## Films with (010) faces and their calculated minimum direct gap and electron affinity

Here we collect 9 films with (010) faces together with their minimum direct gap and electron affinity. Every value was calculated with PBE, using CP2K.

```json
[
  {"crystal": "La2LuYO6(010)", "crystal structure": "Cm", "film": "7.6 Å", "minimum direct gap (eV)": 2.776, "electron affinity (eV)": 1.3},
  {"crystal": "HfO2(010)", "crystal structure": "Pca2_1", "film": "10.1 Å", "minimum direct gap (eV)": 3.715, "electron affinity (eV)": 3.5},
  {"crystal": "ZrHfO4(010)", "crystal structure": "Pc", "film": "15.9 Å", "minimum direct gap (eV)": 3.837, "electron affinity (eV)": 3.6},
  {"crystal": "KCdCl3(010)", "crystal structure": "Pnma", "film": "6.1 Å", "minimum direct gap (eV)": 3.591, "electron affinity (eV)": 3.7},
  {"crystal": "Zn6Se5S(010)", "crystal structure": "Cm", "film": "6.0 Å", "minimum direct gap (eV)": 2.043, "electron affinity (eV)": 3.8},
  {"crystal": "Ta2O5(010)", "crystal structure": "Pmmn", "film": "19.5 Å", "minimum direct gap (eV)": 2.049, "electron affinity (eV)": 4.3},
  {"crystal": "SiO2(010)", "crystal structure": "Cc", "film": "13.2 Å", "minimum direct gap (eV)": 1.589, "electron affinity (eV)": 4.9},
  {"crystal": "Al2GaP3(010)", "crystal structure": "Imm2", "film": "5.8 Å", "minimum direct gap (eV)": 0.696, "electron affinity (eV)": 5.1},
  {"crystal": "Si2GeN4(010)", "crystal structure": "P2_1/m", "film": "4.4 Å", "minimum direct gap (eV)": 0.574, "electron affinity (eV)": 5.5}
]
```

Crystals with a larger electron affinity mostly have a smaller minimum direct gap. One exception: ZrHfO4(010) has a larger electron affinity than La2LuYO6(010) (3.6 eV against 1.3 eV), while its minimum direct gap is larger (3.837 eV against 2.776 eV).